Computed elastic constant C13, elastic constant C44 and mean nearest-neighbour distance for crystals that contain platinum

Here are the elastic constant C13, elastic constant C44 and mean nearest-neighbour distance of 9 crystals that contain platinum. None of these values is taken from experiment: each comes from my own MACE-MPA-0 calculation in MACE 0.3.16.

```
crystal             C13 (GPa)  C44 (GPa)  mean nearest-neighbour distance (Å)
Th2Au3Pt (P-6m2)         80.5       12.1                                 2.92
Cu2Pt3 (P-3m1)           99.1       29.0                                 2.53
Ni6Pt2Si3Ge (P3m1)      133.1       33.6                                 2.39
HfCo2Pt2 (I4/mmm)       160.1       43.1                                 2.57
Co3PtSiS2 (R-3m)         86.1       53.7                                 2.28
AlNiCuPt (P4mm)         164.8       91.0                                 2.53
FeCoPt (I4mm)           168.2      105.9                                 2.56
Ti2Co3Pt3 (R-3m)        135.5      111.2                                 2.67
Fe3Co2Pt7 (P-4m2)       187.8      126.3                                 2.69
```

No clear tendency links the mean nearest-neighbour distance to the elastic constant C13 among these crystals. Among these crystals, the mean nearest-neighbour distance of Th2Au3Pt is largest, at 2.92 Å, while that of Co3PtSiS2 is smallest, at 2.28 Å.